Crystals that contain indium: formation energy, density and band gap

Here we have 17 crystals that contain indium, and for each one the table lists the formation energy, density and band gap, which we calculated with GAM in VASP 6.6.1.

```
crystal               formation energy (eV/atom)  density (g/cm³)  band gap (eV)
In2Co6CN (Fm-3m)                           0.245             8.78            0.0
Zr6In2Ni (P-62m)                          -0.222             7.00            0.0
In6Sb2AsP3 (P3m1)                         -0.014             4.92            0.0
InCo4Sn2Sb (I4/mmm)                        0.649             8.48            0.0
InNi6Sn (P-6m2)                           -0.237             9.26            0.0
InPd6Sn (Fm-3m)                           -0.574            10.68            0.0
Y3Sc2InN6 (P-3m1)                         -0.829             5.65            0.5
In2CuAgS4 (I-4)                           -0.371             4.48            0.5
GaIn6P7 (R3)                              -0.113             4.55            1.1
Sc2Al3InN6 (P-3m1)                        -0.392             4.97            1.1
AlIn4P5 (I-4m2)                           -0.050             4.26            1.4
Sc2Ga3InN6 (P-3m1)                        -0.134             6.19            1.4
LiIn2AgS4 (I-4)                           -0.599             3.91            1.7
Na2InH4IO4 (P4/nmm)                       -1.211             3.18            2.9
Na2InH4BrO4 (P4/nmm)                      -1.260             2.95            3.1
Na2InH4O4F (P4/nmm)                       -1.394             2.62            3.1
Na2InH4ClO4 (P4/nmm)                      -1.285             2.63            3.4
```

A crystal with a higher formation energy here usually has a smaller band gap, though it isn't a strict rule. If you compare AlIn4P5 with InPd6Sn, it goes against the trend. AlIn4P5 has the higher formation energy (-0.050 eV/atom against -0.574 eV/atom), and still its band gap (1.4 eV) is larger than that of InPd6Sn (0.0 eV). Another case of the same kind is Sc2Ga3InN6 next to Y3Sc2InN6. Here Sc2Ga3InN6 sits at -0.134 eV/atom in formation energy and Y3Sc2InN6 at -0.829 eV/atom, so Sc2Ga3InN6 is the one whose formation energy is higher. Even so, Sc2Ga3InN6 has a band gap of 1.4 eV, which is larger than the 0.5 eV of Y3Sc2InN6. For the formation energy, the 4 crystals that contain sodium give a mean of -1.288 eV/atom, and all the others a mean of -0.203 eV/atom. Now follow one series down a group of the periodic table: Na2InH4ClO4 -1.285 eV/atom, Na2InH4BrO4 -1.260 eV/atom, Na2InH4IO4 -1.211 eV/atom. The formation energy goes up at each step.